Using CP2K 2026.2 with PBEsol, ionisation energy, band gap and electron affinity were computed for 12 films that contain arsenic, and these values make up the table below. The crystal structures used here had previously been relaxed with r2SCAN.

| crystal | crystal structure | film | ionisation energy (eV) | band gap (eV) | electron affinity (eV) |
|---|---|---|---|---|---|
| Al5As3P2(11-20) | R3m | 4.0 Å | 6.01 | 2.093 | 3.922 |
| AlGaAsN(11-20) | R3m | 3.6 Å | 5.67 | 2.098 | 3.573 |
| Ga2AsN(100) | Pmn2_1 | 3.6 Å | 5.41 | 2.031 | 3.378 |
| Ga2BAs3(11-20) | P3m1 | 3.9 Å | 5.41 | 1.587 | 3.819 |
| Al2GaAs2P(11-20) | P3m1 | 7.9 Å | 5.25 | 1.121 | 4.126 |
| AlAs(11-20) | wurtzite | 18.0 Å | 5.17 | 1.449 | 3.717 |
| Ga3As2P(100) | I-4m2 | 6.0 Å | 5.16 | 0.197 | 4.959 |
| GaInAs2(11-20) | P3m1 | 8.3 Å | 5.13 | 1.188 | 3.938 |
| Al4GaSb2As3(11-20) | R3m | 6.2 Å | 5.10 | 0.146 | 4.954 |
| Al2SbAs(11-20) | P3m1 | 8.4 Å | 5.08 | 1.330 | 3.751 |
| Al2B3As5(100) | C2 | 16.5 Å | 4.49 | 0.944 | 3.544 |
| BaCdAsF(100) | P4/nmm | 4.4 Å | 3.67 | 0.808 | 2.858 |

The ionisation energy ranges from 3.67 eV for BaCdAsF(100) up to 6.01 eV for Al5As3P2(11-20). As a rule, though not without exceptions, a larger band gap goes together with a higher ionisation energy in this table. Compare Al2SbAs(11-20) with Ga3As2P(100). With 1.330 eV against 0.197 eV, Al2SbAs(11-20) has the larger band gap, and still its ionisation energy is lower: 5.08 eV against 5.16 eV.